**Crystals of space group P4/mmm that contain sulfur compared by density, band gap and volume per atom**

This table summarises the density, band gap and volume per atom of 9 crystals of space group P4/mmm that contain sulfur. The values are not measured but were calculated with r2SCAN in the unnamed code.

\begin{tabular}{lrrr}
\hline
crystal & density (g/cm³) & band gap (eV) & volume per atom (Å³) \\
\hline
Mg2SO & 2.902 & 4.0 & 13.8 \\
HgS3 & 6.689 & 0.0 & 18.4 \\
CdS & 6.196 & 0.0 & 19.4 \\
RbZn4S3 & 3.988 & 0.0 & 23.1 \\
Ba2SO & 4.784 & 2.0 & 28.0 \\
BaCaS2 & 3.490 & 2.6 & 28.7 \\
Sr2TeS & 4.219 & 2.4 & 33.0 \\
Ba2SeS & 4.578 & 2.5 & 35.0 \\
Ba2TeS & 4.628 & 2.1 & 39.0 \\
\hline
\end{tabular}

The table shows a broad inverse tendency: where the density is higher, the band gap is usually smaller. Ba2TeS departs from this trend. Its density is higher than that of RbZn4S3 (4.628 g/cm³ against 3.988 g/cm³), yet its band gap is larger (2.1 eV against 0.0 eV).